This table covers 12 point defects in crystals that contain oxygen. For each crystal it gives maximum gap near the Fermi level and maximum atomic spin moment, as calculated with AM05 in SIESTA 5.4.2. These calculations start from structures relaxed with PBE.

| crystal | crystal structure | defect | max. gap near the Fermi level (eV) | max. spin moment of an atom (μB) |
|---|---|---|---|---|
| Zn3BeO4 | Cm | 16.7% Cu | 0.769 | 0.5 |
| ZnSiO3 | C2/m | Zn vacancy, cell of 29 atoms | 3.070 | 0.3 |
| LaTaSi2O8 | I-4m2 | In-doped, cell of 36 atoms | 2.023 | 0.2 |
| GaIn3O6 | R3 | In vacancy (site 1 of 3), cell of 39 atoms | 1.108 | 0.4 |
| Ga2O3 | R-3c | Zn-doped, cell of 40 atoms | 2.152 | 0.1 |
| MnSnO3 | R-3 | Mn-on-Sn antisite, cell of 40 atoms | 0.280 | 4.5 |
| Ca3SiO5 | R3m | Na-doped, cell of 27 atoms | 3.307 | 0.5 |
| ZrTi3O8 | C222 | Ti vacancy (site 2 of 2), cell of 35 atoms | 2.072 | 0.9 |
| HfO2 | P4_2/nmc | Ta-doped, cell of 24 atoms | 3.869 | 0.7 |
| KSrVO4 | Pnma | Y-doped, cell of 28 atoms | 3.604 | 0.5 |
| AlGaIn2O6 | R3 | In vacancy (site 1 of 2), cell of 39 atoms | 1.708 | 0.5 |
| LaYO3 | P3m1 | 25% Ti, −1.2% biaxial strain in the (0001) plane | 2.897 | 0.4 |

At 4.5 μB, the Mn-on-Sn antisite in MnSnO3 has the largest maximum atomic spin moment in the table. At the other end stands Zn-doped Ga2O3, with 0.1 μB. The maximum atomic spin moment does not follow the maximum gap near the Fermi level in any clear way here.